This table gives calculated values of the band gaps for 14 crystals of space group Cm that contain nitrogen. The calculations were carried out with r2SCAN in GPAW 26.7.0. Structural relaxation was done separately, with PBE, before the properties were calculated. The column for mean atomic mass comes from the chemical formula alone and not from the calculations.

```
crystal      mean atomic mass (u)  band gap (eV)
YAlGa4N6                       40            2.5
AlGa2SbN2                      53            0.0
YScGa4N6                       41            3.0
SiGeN2O                        29            4.0
YGaN2                          47            1.6
Sc2AlInN4                      36            1.7
Ga3AlN4                        37            2.8
Al2Ga4SbPN4                    45            0.0
YGa4InN6                       47            1.8
ScAlIn2N4                      45            1.6
Al6GaBN8                       22            4.3
ScAlInN3                       38            2.1
Al2Ga2AsN3                     39            0.0
ScGaN2                         36            2.6
```

In general, the mean atomic mass is lower where the band gap is larger, with some exceptions. Not every pair follows this rule. With 3.0 eV against 1.7 eV, YScGa4N6 has a larger band gap than Sc2AlInN4, but its mean atomic mass is higher: 41 u compared with 36 u. These calculations say nothing about whether every crystal listed can actually be made, and some exist only on paper.